Results for crystals of four elements: density and volume per atom

The calculations used AM05 as implemented in VASP. They were carried out for 12 crystals of four elements. The table gives the resulting density and volume per atom. The mean atomic mass depends only on the formula. It is not an output of the calculations.

| crystal | mean atomic mass (u) | density (g/cm³) | volume per atom (Å³) |
|---|---|---|---|
| ScAlBN3 (P3m1) | 20.79 | 3.4 | 10.1 |
| Be2SiSnN4 (I-4) | 27.61 | 4.8 | 9.6 |
| ScAl2GaN4 (P3m1) | 28.08 | 4.0 | 11.6 |
| TiSiGe2O8 (Cmmm) | 29.10 | 5.2 | 9.4 |
| Si2GeSnO8 (Imm2) | 31.29 | 5.5 | 9.4 |
| MgAlNi6C2 (P4/mmm) | 42.75 | 6.7 | 10.5 |
| Zn2InCuS4 (I-42m) | 54.67 | 4.5 | 20.1 |
| Al6Ni2PtRh3 (P4mm) | 65.26 | 8.4 | 12.9 |
| Ca6PbBiN2 (Fm-3m) | 68.47 | 4.9 | 23.1 |
| Zn4Te2SeS (C2) | 78.47 | 5.3 | 24.5 |
| GaTlSeS (R3m) | 96.28 | 7.1 | 22.4 |
| Zn2GaCuTe4 (I-42m) | 96.80 | 5.8 | 27.6 |

The mean volume per atom is 24.1 Å³ for the 3 crystals that contain zinc. For the rest it is 13.2 Å³. The table shows a tendency. A larger volume per atom usually comes with a higher mean atomic mass. An exception appears with ScAlBN3 and TiSiGe2O8. With 10.1 Å³, ScAlBN3 has the larger volume per atom, while TiSiGe2O8 has 9.4 Å³. The mean atomic mass of ScAlBN3, 20.79 u, is lower than the 29.10 u of TiSiGe2O8. Calculations of this kind leave open whether each crystal can be made. Some of the crystals exist only on paper.